# Computed change in volume per atom and distance to the site's neighbours for a set of point defects in crystals that contain sulfur

For 8 point defects in crystals that contain sulfur, the change in volume per atom and distance to the site's neighbours listed here were obtained from calculations with r2SCAN+rVV10, carried out in the unnamed code.

| crystal | crystal structure | defect | change in volume (%) | mean distance to neighbours (Å) |
|---|---|---|---|---|
| PbS | rock salt | 12.5% Ir | −5.7 | 2.53 |
| ZrTiSe2S2 | P3m1 | 25% As | −2.0 | 2.63 |
| W2Mo2TeS7 | P3m1 | P-doped, cell of 36 atoms | −0.6 | 2.41 |
| CuSbS2 | Pnma | In-doped, cell of 32 atoms | −0.5 | 2.53 |
| CuInS2 | I-42d | Sb-doped, cell of 32 atoms | 1.3 | 2.64 |
| ZnS | P6_3mc | Ge-doped, cell of 36 atoms | 2.0 | 2.57 |
| TaS2 | R3m | Te-doped, cell of 24 atoms | 2.7 | 2.78 |
| HgS | zinc blende | 12.5% Pb | 4.1 | 2.76 |

A tendency is apparent: the distance to the site's neighbours is mostly larger in those crystals where the change in volume per atom is larger. Compare In-doped CuSbS2 and ZrTiSe2S2 with 25% As: the change in volume per atom is larger for In-doped CuSbS2 (−0.5 % against −2.0 %), whereas the distance to the site's neighbours of In-doped CuSbS2 is smaller (2.53 Å against 2.63 Å). This does not follow the tendency. The values of change in volume per atom lie between −5.7 %, found for PbS with 12.5% Ir, and 4.1 %, found for HgS with 12.5% Pb.